I ran PBE calculations in Quantum ESPRESSO for 21 crystals that contain strontium, and the table gives the resulting degree of spin polarisation near the Fermi level and maximum atomic spin moment. The mean atomic mass follows from the formula alone and was not calculated.

```
crystal     structure  mean atomic mass (u)  degree of spin polarisation (%)  max. spin moment of an atom (μB)
Sr2MnReSb4      I-4m2                 112.9                             8.78                               3.3
SrFe2PbO6      P4/mmm                  50.3                            18.50                               2.8
SrCaFe2O4      I4/mmm                  37.9                            69.64                               2.7
BaSrCoNiO5       Pmmm                  47.0                            88.34                               2.4
Sr2CrO4        I4/mmm                  41.6                            98.60                               1.6
BaSrRuPbO6        I-4                  62.9                            14.79                               1.3
Sr2NbVO6       P4/mmm                  41.5                            55.44                               1.3
Sr2ZrRuO6        I4/m                  46.4                            99.11                               1.1
Sr2HfRuO6        I4/m                  55.1                            99.10                               1.1
BaSrHfRuO6      F-43m                  60.1                            97.93                               1.1
Sr2RuSnO6        I4/m                  49.1                            99.74                               1.1
Sr2TiRuO6        I4/m                  42.0                            87.91                               1.1
BaSrRu2O6        Imm2                  52.3                            44.74                               1.1
BaSrV2S6        P-6m2                  51.9                            80.22                               0.8
SrVCdO4          I4mm                  45.0                            80.46                               0.6
SrMgVO4          I4mm                  32.4                            83.96                               0.6
SrVZnO4          I4mm                  38.3                            77.32                               0.5
Sr2VSbO6           Pm                  44.4                            72.40                               0.5
Sr2RhS2O2        Imm2                  53.5                            54.26                               0.4
SrRuNO2        P4/mmm                  46.9                            18.66                               0.3
BaSrV2O6        P-6m2                  42.3                            80.71                               0.2
```

Sr2MnReSb4 shows the lowest degree of spin polarisation near the Fermi level (8.78 %), and Sr2RuSnO6 the highest (99.74 %). Within this table, knowing the degree of spin polarisation near the Fermi level of a crystal tells one little about its mean atomic mass. Along Sr2TiRuO6 87.91 %, Sr2ZrRuO6 99.11 %, Sr2HfRuO6 99.10 %, where a single element moves down its group, the degree of spin polarisation near the Fermi level goes up at some steps and down at others.